For 10 crystals of four elements, the minimum direct gap and effective electron mass were calculated with PBE using GPAW. The results are collected in the following table.

```
crystal             minimum direct gap (eV)  electron mass (mₑ)
Hf2SiGeO8 (I-4)                         4.6                1.24
Cs3BiSbCl9 (P3m1)                       2.9                1.07
SnPbBi2O6 (R-3)                         1.8                0.65
Sr2ZrSi2O8 (P4bm)                       4.0                0.49
Hf2SiSnO8 (Cmm2)                        2.8                0.44
ZrGe2SnO6 (P4/mmm)                      1.6                0.31
Sr2HfPbO6 (Pmm2)                        1.2                0.26
K4ZnAsP (R3m)                           0.9                0.25
MgZnTe2O8 (P2)                          1.1                0.25
MgZn2HgTe4 (P-4m2)                      0.7                0.07
```

In most cases, a crystal with a larger effective electron mass also has a larger minimum direct gap. The tendency does not hold for Cs3BiSbCl9 and Sr2ZrSi2O8. Although the effective electron mass of Cs3BiSbCl9 is larger (1.07 mₑ, compared with 0.49 mₑ), its minimum direct gap of 2.9 eV is smaller than the 4.0 eV of Sr2ZrSi2O8. The 3 crystals that contain zinc have a mean effective electron mass of 0.19 mₑ, the remaining ones a mean of 0.64 mₑ.